The band gap, electron affinity and ionisation energy of 12 films with (010) faces that contain selenium were computed at the PBEsol level with GPAW 26.7.0. The table below collects the results.

\begin{tabular}{lrrrrr}
\hline
crystal & crystal structure & film & band gap (eV) & electron affinity (eV) & ionisation energy (eV) \\
\hline
Ru2Te3Se(010) & – & 13 Å, Se at the surface & 0.23 & 4.66 & 4.9 \\
Hg2SeS(010) & Cm & 8.5 Å & 0.93 & 4.63 & 5.6 \\
LiAsSe2(010) & Cc & 8.1 Å & 0.69 & 4.63 & 5.3 \\
PdPtSe4(010) & P2\_1/c & 11.8 Å & 0.15 & 4.45 & 4.6 \\
GaAgSeS(010) & Cc & 12.3 Å & 1.33 & 4.42 & 5.8 \\
ZnCd2SeS2(010) & Imm2 & 12.1 Å & 1.42 & 4.30 & 5.7 \\
Pb6Te3Se2S(010) & C2/m & 19.9 Å & 0.34 & 4.30 & 4.6 \\
Cd4Te2SeS(010) & Cm & 8.8 Å & 1.37 & 4.15 & 5.5 \\
AlAgSeS(010) & Cc & 12.2 Å & 1.69 & 4.12 & 5.8 \\
Pb3TeSe2(010) & P2\_1/m & 6.6 Å & 0.47 & 4.10 & 4.6 \\
Na2CdSnSe4(010) & C2/m & 6.0 Å & 0.68 & 3.83 & 4.5 \\
Zn2BeSeS2(010) & Imm2 & 16.7 Å & 2.58 & 3.25 & 5.8 \\
\hline
\end{tabular}

A larger band gap generally went together with a higher ionisation energy. One exception was Na2CdSnSe4(010): its band gap was larger than that of Ru2Te3Se(010) (0.68 eV against 0.23 eV), yet its ionisation energy was lower (4.5 eV against 4.9 eV). Another exception was found for ZnCd2SeS2(010) and GaAgSeS(010). The band gap of ZnCd2SeS2(010), 1.42 eV, was larger than that of GaAgSeS(010), 1.33 eV, but the ionisation energy of ZnCd2SeS2(010), 5.7 eV, was lower than that of GaAgSeS(010), 5.8 eV.